Calculated density of states near the Fermi level, net spin moment per atom and mean nearest-neighbour distance for films that contain manganese

Below are calculated values of the density of states near the Fermi level, net spin moment per atom and mean nearest-neighbour distance for 14 films that contain manganese, obtained with PBEsol in the unnamed plane-wave code.

| crystal | crystal structure | film | DOS within 0.2 eV of the Fermi level (states/eV per atom) | net moment per atom (μB) | mean nearest-neighbour distance (Å) |
|---|---|---|---|---|---|
| MnCoMoB4(001) | – | 12 Å, Mn at the surface | 0.4 | 0.14 | 1.9366 |
| CaMnBi2(100) | P4/nmm | 6.8 Å | 0.7 | 0.60 | 2.9101 |
| Mn2CrMoAs4(010) | – | 12 Å, Mo at the surface | 0.8 | 0.66 | 2.3674 |
| MnAlCo2(110) | – | 10 Å, Al at the surface | 0.9 | 1.05 | 2.3998 |
| MnGaCo2(110) | Heusler | 8.0 Å | 1.0 | 1.08 | 2.3920 |
| MnPt3(111) | – | 9 Å, Mn at the surface | 1.0 | 1.09 | 2.6970 |
| MnPdGe(10-10) | – | 10 Å, Pd at the surface | 0.5 | 1.18 | 2.5358 |
| MnAl(101) | P4/mmm | 12.8 Å | 0.7 | 1.19 | 2.5646 |
| Mn2IrGe(110) | F-43m | 6.2 Å | 1.0 | 1.61 | 2.4919 |
| Mn2Ni3Pd(100) | – | 8 Å, Mn at the surface | 0.9 | 1.72 | 2.4465 |
| MnFeNiPt(110) | P4mm | 11.4 Å | 0.8 | 1.89 | 2.4672 |
| MnFe5(100) | C2/m | 10.2 Å | 1.2 | 1.98 | 2.3510 |
| MnFe2Co3Ni(100) | – | 10 Å, Mn at the surface | 1.2 | 2.06 | 2.4374 |
| Mn2NiPd(110) | – | 8 Å, Mn at the surface | 0.6 | 2.18 | 2.4785 |

No consistent trend links the density of states near the Fermi level to the mean nearest-neighbour distance in these data. At one end of the range sits CaMnBi2(100), whose mean nearest-neighbour distance is 2.9101 Å, and at the other end sits MnCoMoB4(001), with 1.9366 Å.